Here we look at 10 crystals with the spinel structure. For each one, the maximum atomic spin moment, lattice parameter a and formation energy were computed with PBE, using GPAW 26.7.0, and the results are collected in the table.

```
crystal   max. spin moment of an atom (μB)  a (Å)  formation energy (eV/atom)
In2FeS4                              3.168  10.67                     -0.4700
ZnCr2Se4                             2.783  10.59                     -0.5981
Cr2HgS4                              2.738  10.34                     -0.6020
LiMn2Se4                             3.354  10.57                     -0.6084
Cr2CuS4                              2.557   9.86                     -0.6550
MnCr2S4                              4.082  10.12                     -0.7105
Cr2CdS4                              2.748  10.30                     -0.7301
LiMn2S4                              2.478   9.87                     -0.7539
ZnCr2S4                              2.724  10.03                     -0.7820
TiFe2O4                              3.502   8.52                     -1.8084
```

Scanning the formation energy column, you will find the largest value for In2FeS4, at -0.4700 eV/atom, and the smallest for TiFe2O4, at -1.8084 eV/atom. There is a tendency here, though not a strict law. A larger lattice parameter a generally goes with a higher formation energy. The trend breaks for Cr2CdS4 and Cr2CuS4: Cr2CdS4 has a larger lattice parameter a (10.30 Å, against 9.86 Å for Cr2CuS4), but the formation energy of Cr2CdS4 is lower, at -0.7301 eV/atom against -0.6550 eV/atom.